**Band gap, density and volume per atom of crystals that contain phosphorus**

The table lists band gap, density and volume per atom for 8 crystals that contain phosphorus, calculated with PBEsol+D3 in SIESTA. Whether each of these crystals can actually be made is not settled by such calculations, and some are purely hypothetical.

| crystal | band gap (eV) | density (g/cm³) | volume per atom (Å³) |
|---|---|---|---|
| In6SbAs3P2 (Cm) | 0.000 | 5.4 | 28.2 |
| GaIn3Sb3P (Pmm2) | 0.000 | 5.5 | 30.6 |
| In4SbAsP2 (P-4m2) | 0.000 | 5.3 | 28.1 |
| In6Sb2As3P (Pmm2) | 0.000 | 5.6 | 29.6 |
| Ga3P2N (I-4m2) | 0.247 | 4.7 | 16.9 |
| In3AsP2 (C222) | 0.372 | 5.1 | 26.3 |
| BaCd2P2 (P-3m1) | 0.890 | 5.8 | 24.2 |
| Al2Ga3P5 (R3m) | 1.365 | 3.4 | 20.3 |

On the whole, the band gap is smaller for crystals whose volume per atom is larger. Not every pair fits. Although the volume per atom of BaCd2P2 is larger than that of Ga3P2N (24.2 Å³, 16.9 Å³), its band gap, 0.890 eV, is larger than the 0.247 eV of Ga3P2N. The 5 crystals that contain indium have a mean band gap of 0.074 eV, the others one of 0.834 eV.